**Table of elastic constant C11, bulk modulus and Poisson's ratio for crystals of two elements**

The elastic constant C11, bulk modulus and Poisson's ratio given here for 12 crystals of two elements are results of vdW-DF-cx calculations carried out with SIESTA 5.4.2.

```json
[
  {"crystal": "MgTe", "structure": "rock salt", "C11 (GPa)": 99.65, "bulk modulus (GPa)": 49, "Poisson's ratio": 0.2183},
  {"crystal": "Sb2Se3", "structure": "R-3m", "C11 (GPa)": 89.71, "bulk modulus (GPa)": 35, "Poisson's ratio": 0.2198},
  {"crystal": "SnS2", "structure": "R-3m", "C11 (GPa)": 123.25, "bulk modulus (GPa)": 36, "Poisson's ratio": 0.2297},
  {"crystal": "MgI2", "structure": "CdI2 type", "C11 (GPa)": 49.47, "bulk modulus (GPa)": 19, "Poisson's ratio": 0.2409},
  {"crystal": "YI", "structure": "P-3m1", "C11 (GPa)": 59.40, "bulk modulus (GPa)": 28, "Poisson's ratio": 0.2752},
  {"crystal": "TiO2", "structure": "rutile", "C11 (GPa)": 259.20, "bulk modulus (GPa)": 224, "Poisson's ratio": 0.3029},
  {"crystal": "LuS", "structure": "rock salt", "C11 (GPa)": 294.42, "bulk modulus (GPa)": 111, "Poisson's ratio": 0.3102},
  {"crystal": "HfO2", "structure": "P4_2/nmc", "C11 (GPa)": 404.58, "bulk modulus (GPa)": 220, "Poisson's ratio": 0.3175},
  {"crystal": "ZrO2", "structure": "P4_2/nmc", "C11 (GPa)": 372.12, "bulk modulus (GPa)": 202, "Poisson's ratio": 0.3181},
  {"crystal": "CuIr", "structure": "WC type", "C11 (GPa)": 455.98, "bulk modulus (GPa)": 252, "Poisson's ratio": 0.3385},
  {"crystal": "VRu", "structure": "CsCl type", "C11 (GPa)": 333.71, "bulk modulus (GPa)": 270, "Poisson's ratio": 0.3688},
  {"crystal": "Rh2Sb", "structure": "antifluorite", "C11 (GPa)": 232.34, "bulk modulus (GPa)": 163, "Poisson's ratio": 0.3722}
]
```

The Poisson's ratio mostly increases along with the bulk modulus. MgTe does not follow this tendency. Compared with MgI2, it has the higher bulk modulus (49 GPa against 19 GPa), but the lower Poisson's ratio (0.2183 against 0.2409). A further exception is found for TiO2 and Rh2Sb: the bulk modulus of TiO2 is higher (224 GPa against 163 GPa), yet its Poisson's ratio is lower than that of Rh2Sb (0.3029 against 0.3722). A Poisson's ratio of 0.3722 is calculated for Rh2Sb, the highest value in the table. The lowest, 0.2183, belongs to MgTe.